### Density and volume per atom for crystals that contain iron

For 10 crystals that contain iron, I calculated the density and volume per atom with vdW-DF-cx, using SIESTA. The values are collected below. The mean atomic mass follows from the formula alone and was not calculated.

| crystal | density (g/cm³) | volume per atom (Å³) | mean atomic mass (u) |
|---|---|---|---|
| FeB3N4 (P-6m2) | 3.100 | 9.7 | 18 |
| CrFe2O4 (Imma) | 5.310 | 10.2 | 33 |
| FeCuO2 (C2/m) | 5.735 | 11.0 | 38 |
| FeCu (P4/mmm) | 8.681 | 11.4 | 60 |
| Ga3Fe (P4_2/mnm) | 6.949 | 15.8 | 66 |
| FeRuBi2O6 (C2/m) | 9.157 | 12.2 | 67 |
| FeCoPdRh (Pmmm) | 10.502 | 12.8 | 81 |
| FeMo2 (P-3m1) | 9.761 | 14.0 | 83 |
| FeMo2 (CdI2 type) | 9.655 | 14.2 | 83 |
| FePd3 (Cu3Au type) | 11.058 | 14.1 | 94 |

As a rule, though not without exceptions, a higher mean atomic mass goes together with a larger volume per atom in this table. This does not hold for FeMo2 (P-3m1) and Ga3Fe. Although the mean atomic mass of FeMo2 (P-3m1) is higher (83 u compared with 66 u), its volume per atom is smaller (14.0 Å³ compared with 15.8 Å³). Ga3Fe and FeRuBi2O6 have nearly the same mean atomic mass (66 u and 67 u), but clearly different volumes per atom (15.8 Å³ and 12.2 Å³).